Below are the surface energy and mean nearest-neighbour distance of 13 films with (110) faces. All values were calculated at the MACE-MPA-0 level with MACE.

| crystal | crystal structure | film | surface energy (J/m²) | mean nearest-neighbour distance (Å) |
|---|---|---|---|---|
| LiAg2Ge(110) | Heusler | 4.5 Å | 0.6 | 2.74 |
| YRuBi(110) | half-Heusler | 9.4 Å | 0.7 | 2.75 |
| KTi2AlO6(110) | Amm2 | 6.4 Å | 1.0 | 1.85 |
| Mn2NiAg(110) | P4/mmm | 4.1 Å | 1.4 | 2.52 |
| AlCoAg(110) | I4mm | 10.2 Å | 1.4 | 2.47 |
| MnCoPd2(110) | Pmmm | 4.4 Å | 1.5 | 2.55 |
| Al2CuRu(110) | Cmme | 8.6 Å | 1.6 | 2.52 |
| RuSi(110) | CsCl type | 10.4 Å | 1.7 | 2.50 |
| ZrRu(110) | CsCl type | 9.1 Å | 1.9 | 2.77 |
| ZrTaC2(110) | P4/mmm | 9.2 Å | 1.9 | 2.22 |
| V(110) | bcc | 16.7 Å | 2.5 | 2.55 |
| Ni(110) | fcc | 4.9 Å | 2.7 | 2.36 |
| W(110) | bcc | 8.9 Å | 3.3 | 2.71 |

Of the crystals listed, W(110) has the highest surface energy, at 3.3 J/m², while LiAg2Ge(110) has the lowest, at 0.6 J/m². Comparing the surface energy with the mean nearest-neighbour distance across the table, no consistent relation emerges. A mean surface energy of 1.1 J/m² is found for the 3 crystals that contain silver, compared with 1.9 J/m² for the remainder.